## Minimum direct gaps of crystals that contain oxygen

With VASP 6.6.1, the minimum direct gaps were computed at the HSEsol level for 11 crystals that contain oxygen, which are collected in the following table. These calculations were performed on structures that had already been relaxed at the HSE06 level. The mean atomic mass is not a calculated result but follows directly from the chemical formula.

<table>
<tr><th>crystal</th><th>structure</th><th>minimum direct gap (eV)</th><th>mean atomic mass (u)</th></tr>
<tr><td>SiO2</td><td>rutile</td><td>7.73</td><td>20</td></tr>
<tr><td>SiGeO4</td><td>I-4</td><td>6.79</td><td>27</td></tr>
<tr><td>ZrO2</td><td>P4_2/nmc</td><td>5.75</td><td>41</td></tr>
<tr><td>Ga2O3</td><td>Pbcn</td><td>4.42</td><td>37</td></tr>
<tr><td>NbAlO4</td><td>P2_12_12</td><td>4.14</td><td>31</td></tr>
<tr><td>GaBiO3</td><td>Cm</td><td>4.11</td><td>65</td></tr>
<tr><td>BiVO4</td><td>I4_1/amd</td><td>3.80</td><td>54</td></tr>
<tr><td>AlBiO3</td><td>Cm</td><td>3.75</td><td>57</td></tr>
<tr><td>ZnMoO4</td><td>P2/c</td><td>3.71</td><td>38</td></tr>
<tr><td>TaNO</td><td>P2_1/c</td><td>3.27</td><td>70</td></tr>
<tr><td>BaCu2O2</td><td>I4_1/amd</td><td>2.62</td><td>59</td></tr>
</table>

Among the listed crystals, the minimum direct gap of SiO2 is largest and that of BaCu2O2 is smallest, with 7.73 eV and 2.62 eV respectively. The mean atomic mass and the minimum direct gap largely run in opposite directions: the larger the minimum direct gap, the lower the mean atomic mass in most cases. One deviation is found for GaBiO3 and ZnMoO4. The minimum direct gap is 4.11 eV for GaBiO3 and 3.71 eV for ZnMoO4, while the mean atomic mass is 65 u and 38 u, so the mean atomic mass of GaBiO3 is higher despite its larger minimum direct gap. Although the minimum direct gap is almost equal for NbAlO4 and GaBiO3, at 4.14 eV and 4.11 eV, the mean atomic mass differs markedly: 31 u for NbAlO4 against 65 u for GaBiO3.